# A table of crystals that contain hydrogen with their volume per atom and density

Below are the volume per atom and density of 11 crystals that contain hydrogen. We calculated them with PET-OMat-S, using UPET 0.3.1. Bear in mind that the mean atomic mass is not a computed value. The formula fixes it.

```
crystal,structure,volume per atom (Å³),mean atomic mass (u),density (g/cm³)
LiH,rock salt,7.979,4,0.8
MgH2,fluorite,8.804,9,1.7
Na3HF2,C2/m,13.229,18,2.3
Li2SbH2Cl,Pm,19.097,29,2.5
Ca3ReH7,P6_3/mmc,13.075,28,3.6
LiCuHBr,R3m,16.859,38,3.7
YH3O3,P6_3/m,8.806,20,3.8
BaTiH2S2,Pmm2,15.578,42,4.5
ZnCuH3,cubic perovskite,8.692,26,5.0
SmH3O3,P6_3/m,9.436,29,5.1
TiMoH,Amm2,11.727,48,6.8
```

- Crystals with a higher density tend to have a higher mean atomic mass as well. The rule is not strict.
- YH3O3 is an exception. Its density is higher than that of Li2SbH2Cl (3.8 g/cm³ against 2.5 g/cm³). Yet its mean atomic mass is lower: 20 u against 29 u.
- Density is mean atomic mass divided by volume per atom. For Li2SbH2Cl the volume per atom is 19.097 Å³, and for YH3O3 it is 8.806 Å³. So Li2SbH2Cl is less dense, even with its heavier atoms.
- Of all the crystals here, TiMoH has the highest density: 6.8 g/cm³. At the other end sits LiH, with 0.8 g/cm³.

These results say nothing about whether each crystal can actually be made. Some of them exist only on paper.